Calculated elastic constant C11, elastic constant C12 and Young's modulus of crystals of space group Fm-3m

Calculated values of elastic constant C11, elastic constant C12 and Young's modulus are given below for 16 crystals of space group Fm-3m. All calculations used PBEsol and were run in the unnamed plane-wave code.

| crystal | C11 (GPa) | C12 (GPa) | Young's modulus (GPa) |
|---|---|---|---|
| NbMo3 | 461 | 153.02 | 291 |
| KBaTa2O6 | 412 | 94.83 | 290 |
| AlRh7 | 412 | 204.30 | 386 |
| AlPt7 | 353 | 229.58 | 213 |
| BaCaTi2O6 | 339 | 107.85 | 286 |
| Ba2TiTaO6 | 333 | 105.30 | 268 |
| Nb3W | 317 | 162.76 | 129 |
| Pt7Sb | 295 | 231.22 | 121 |
| Sr2HfPbO6 | 287 | 78.87 | 185 |
| AlPd7 | 248 | 174.80 | 169 |
| In2Ni6C | 240 | 158.35 | 152 |
| InPd7 | 230 | 169.10 | 150 |
| Ba2LiReO6 | 137 | 74.40 | 126 |
| K2SeBr6 | 22 | 11.69 | 19 |
| Rb2WCl6 | 22 | 10.80 | 19 |
| K3Bi | 16 | 11.46 | 17 |

- There is a general tendency for the elastic constant C11 to be higher where the Young's modulus is higher.
- AlPd7 and Nb3W are an exception: the Young's modulus of AlPd7 is higher (169 GPa against 129 GPa), but its elastic constant C11 of 248 GPa is lower than that of Nb3W (317 GPa).
- Another departure from the trend is seen with In2Ni6C and Pt7Sb. The Young's modulus of In2Ni6C is higher than that of Pt7Sb (152 GPa against 121 GPa), but the elastic constant C11 of In2Ni6C is lower, at 240 GPa compared with 295 GPa.
- At the top of the range for elastic constant C11 is NbMo3, with 461 GPa. At the bottom is K3Bi, with 16 GPa.